Calculations with SevenNet-l3i5 in SevenNet 0.13.0 gave the density and lattice parameter a of 10 crystals of the CsCl type shown in the table. Mean atomic masses are obtained from the formulas and are independent of the calculations.

| crystal | mean atomic mass (u) | density (g/cm³) | a (Å) |
|---|---|---|---|
| CsBr | 106.4 | 4.16 | 4.3947 |
| LaMg | 81.6 | 4.35 | 3.9650 |
| PbSe | 143.1 | 8.84 | 3.7740 |
| MgSc | 34.6 | 2.47 | 3.5955 |
| LiCl | 21.2 | 2.01 | 3.2726 |
| ScCu | 54.3 | 5.22 | 3.2557 |
| AuPt | 196.0 | 19.30 | 3.2308 |
| MnAu | 126.0 | 12.43 | 3.2283 |
| NiSn | 88.7 | 8.92 | 3.2083 |
| TiW | 115.9 | 12.07 | 3.1708 |

In most cases, the higher the density, the smaller the lattice parameter a. LaMg and LiCl do not follow this tendency. The density of LaMg is higher (4.35 g/cm³ vs. 2.01 g/cm³), yet its lattice parameter a is larger than that of LiCl (3.9650 Å vs. 3.2726 Å).

Another case: AuPt has a higher density than NiSn (19.30 g/cm³ vs. 8.92 g/cm³), while the lattice parameter a of AuPt (3.2308 Å) is larger than that of NiSn (3.2083 Å). The largest lattice parameter a in the table is that of CsBr (4.3947 Å), the smallest that of TiW (3.1708 Å).